## Results for crystals of space group Pmm2: bulk modulus, volume per atom and minimum optical phonon frequency

For 12 crystals of space group Pmm2, the bulk modulus, volume per atom and minimum optical phonon frequency were calculated with PBEsol, using the unnamed code, and the results are collected in the table.

```
crystal     bulk modulus (GPa)  volume per atom (Å³)  min. optical phonon at Γ (cm⁻¹)
GaIn3Sb3As                47.5                31.427                             34.7
Hg4SeS3                   57.8                26.188                             21.0
La2Al3Pb                  63.7                25.681                             19.9
Ge7Pb                     58.3                24.848                             38.5
AlInAsP                   69.9                23.988                             76.8
InBAsP                    89.6                18.699                             73.2
GaAg6Sb                  102.9                17.553                             60.1
Li3Ag3Sn2                 62.1                17.378                             75.9
Ti2TaWSi4                176.9                14.830                             76.0
ZrNb3N4                  319.4                10.739                            164.9
TaNbN2                   350.2                10.646                            208.9
VW2MoC4                  367.5                 9.960                            173.1
```

Of all crystals in the table, GaIn3Sb3As has the largest volume per atom, at 31.427 Å³, and VW2MoC4 the smallest, at 9.960 Å³. In most pairs of crystals, the one with the higher bulk modulus has the smaller volume per atom. The bulk modulus of AlInAsP is higher than that of Li3Ag3Sn2, 69.9 GPa compared with 62.1 GPa, and still its volume per atom is larger: 23.988 Å³ for AlInAsP, 17.378 Å³ for Li3Ag3Sn2. For the 3 crystals that contain indium, the volume per atom averages 24.705 Å³. The others average 17.536 Å³.